Computed mean nearest-neighbour distance, work function and surface energy of selected films with (10-11) faces

Calculations with PBEsol in VASP 6.6.1 provide the mean nearest-neighbour distance, work function and surface energy of the 8 films with (10-11) faces compiled below.

```
crystal,crystal structure,film,mean nearest-neighbour distance (Å),work function (eV),surface energy (J/m²)
Bi(10-11),R-3m,14.8 Å,3.085,4.24,0.358
Zr(10-11),hcp,12.1 Å,3.056,3.94,1.733
SrAl2Si2(10-11),P-3m1,13.0 Å,2.603,3.61,0.653
CaSi2(10-11),R-3m,19.4 Å,2.589,3.89,1.027
AlCu4(10-11),R-3m,4.5 Å,2.426,4.43,1.498
Fe2Ni(10-11),CdI2 type,7.9 Å,2.381,4.97,2.426
Al3Ni2(10-11),R-3m,4.7 Å,2.331,4.37,1.679
Fe2O3(10-11),R-3c,7.8 Å,1.829,5.23,1.651
```

For the majority of entries, a larger work function is accompanied by a smaller mean nearest-neighbour distance. Bi(10-11) and SrAl2Si2(10-11) run counter to this trend. The work function is 4.24 eV for Bi(10-11) and 3.61 eV for SrAl2Si2(10-11), whereas the mean nearest-neighbour distance is 3.085 Å and 2.603 Å, so that the mean nearest-neighbour distance of Bi(10-11) is larger despite its larger work function. The mean nearest-neighbour distance ranges from 1.829 Å for Fe2O3(10-11) to 3.085 Å for Bi(10-11).